Gathered in the table are 19 crystals that contain oxygen, together with their formation energy, elastic constant C33 and elastic constant C11 as calculated with VASP 6.6.1 using rev-vdW-DF2. Only the mean atomic mass is independent of the calculations, being determined by the formula alone.

```
crystal  structure  formation energy (eV/atom)  mean atomic mass (u)  C33 (GPa)  C11 (GPa)
LiPO3          R3m                      -2.084                  17.2         16      53.95
AgPO3          R3m                      -1.325                  37.4         32      61.49
SnPbO2      P4/nmm                      -1.339                  89.5         24      78.41
GePbO2      P4/nmm                      -1.180                  78.0         31      82.72
ZnSnO2        P4mm                      -1.270                  54.0         17      92.06
GeSnO2      P4/nmm                      -1.331                  55.8         34      95.83
GeSnO2        P4mm                      -1.327                  55.8         40     101.44
ZnPbO2        P4mm                      -1.179                  76.1         21     117.00
FeH2O2       P-3m1                      -0.968                  18.0         75     117.44
MnH2O2       P-3m1                      -1.153                  17.8         59     131.03
InPO3          R3m                      -1.675                  38.8        194     145.60
SnPb3O6         R3                      -1.351                  83.6         36     150.65
NiH2O2       P-3m1                      -0.901                  18.5         68     172.68
PtTeO         P3m1                      -0.335                 112.9        120     196.82
ZrSO          P3m1                      -2.536                  46.4         35     244.84
LiInO2      P4/mmm                      -1.517                  38.4        333     268.83
PdO2     CdI2 type                      -0.523                  46.1         43     308.15
NiO         P4/nmm                      -0.637                  37.3         54     431.27
AlBCO         P3m1                      -1.225                  16.5         56     477.13
```

LiPO3 has the lowest elastic constant C33 in the table, 16 GPa, whereas that of LiInO2, 333 GPa, is the highest. The data suggest that the elastic constant C11 is generally higher in crystals whose elastic constant C33 is higher. One departure from the trend concerns FeH2O2 and ZrSO. Although the elastic constant C33 of FeH2O2 is higher, at 75 GPa compared with 35 GPa, its elastic constant C11 is lower, 117.44 GPa against 244.84 GPa.